**Films that contain silicon: ionisation energy, minimum direct gap and electron affinity**

These are calculated values, not measured ones: ionisation energy, minimum direct gap and electron affinity for 16 films that contain silicon, computed with PBE0@PBE using GPAW. Before these calculations, the structures had been relaxed with PBEsol.

```
crystal,crystal structure,film,ionisation energy (eV),minimum direct gap (eV),electron affinity (eV)
KAgSiO3(001),C2/c,5.0 Å,5.985,4.9,1.2
Y2Si2O7(110),C2/m,16.1 Å,8.061,6.7,1.3
Ca4SiGe(101),P4/mmm,16.4 Å,3.410,1.8,1.7
Lu2Si2O7(110),C2/m,15.9 Å,8.459,6.7,1.8
MgSiN2(100),Pna2_1,10.6 Å,6.111,4.3,1.9
Si2N2O(110),Cmc2_1,9.4 Å,8.087,6.1,2.2
SiC(110),zinc blende,"9.2 Å, H-capped",6.078,3.6,2.5
Si5Ge(010),Imm2,"5.8 Å, H-capped",5.423,2.8,2.6
HfSiO4(110),I4_1/amd,4.6 Å,9.509,6.6,2.9
SiGe(100),C2/m,"12.8 Å, H-capped",5.212,2.2,3.1
SiGeN2O(010),Cc,11.3 Å,7.896,4.7,3.2
Si5Se2O8(001),–,"9 Å, Se at the surface",7.622,4.4,3.3
SiS2(110),I-42d,13.3 Å,7.890,4.3,3.6
SiTe2(110),I-42d,11.1 Å,6.294,2.3,4.0
SiGeO4(010),Cmmm,9.2 Å,9.284,4.7,4.6
SnSiO4(110),C222_1,10.2 Å,10.116,5.3,5.1
```

For the 9 crystals that contain oxygen, the mean minimum direct gap comes to 5.6 eV, compared with 3.0 eV for all other entries. There is a tendency for the minimum direct gap to be larger where the ionisation energy is higher. The trend breaks for SiS2(110) and KAgSiO3(001). Although SiS2(110) has the higher ionisation energy of the two (7.890 eV and 5.985 eV), its minimum direct gap is smaller, at 4.3 eV against 4.9 eV.